This table holds calculated Poisson's ratio, elastic constant C11 and Young's modulus for 16 crystals of space group P4/mmm, obtained with PET-OMat-S in UPET 0.3.1.

| crystal | Poisson's ratio | C11 (GPa) | Young's modulus (GPa) |
|---|---|---|---|
| YPbBi2 | 0.37 | 63 | 35.8 |
| SrCaTe2 | 0.25 | 63 | 53.9 |
| ZnHgSeS | 0.31 | 103 | 71.1 |
| MgZn2Ni | 0.33 | 101 | 84.7 |
| Cu2AgN | 0.35 | 235 | 84.8 |
| Ti3Ni2Mo | 0.37 | 224 | 123.2 |
| NiCu2Ag | 0.35 | 177 | 127.5 |
| Ti2TaRu4Mo | 0.39 | 314 | 148.3 |
| TiAl5Co | 0.23 | 205 | 172.4 |
| AlFeNi2 | 0.30 | 247 | 193.8 |
| La2ZnSiO6 | 0.29 | 282 | 215.4 |
| TiNbRu2 | 0.33 | 342 | 216.6 |
| MnFe3Co2 | 0.31 | 265 | 224.6 |
| NiPt2Os | 0.32 | 353 | 282.9 |
| ScAl2InN4 | 0.23 | 418 | 335.5 |
| Pt2WMo | 0.28 | 516 | 354.4 |

Crystals with a higher Young's modulus mostly had a higher elastic constant C11 as well. This did not hold for NiCu2Ag and Cu2AgN. NiCu2Ag had a higher Young's modulus (127.5 GPa, against 84.8 GPa for Cu2AgN), and yet its elastic constant C11 was lower: 177 GPa against 235 GPa. Taken as a group, the 3 crystals that contain molybdenum averaged 351 GPa in elastic constant C11, the remaining ones 220 GPa.

Whether all of these crystals can be made was not settled by the calculations, and some are known only on paper.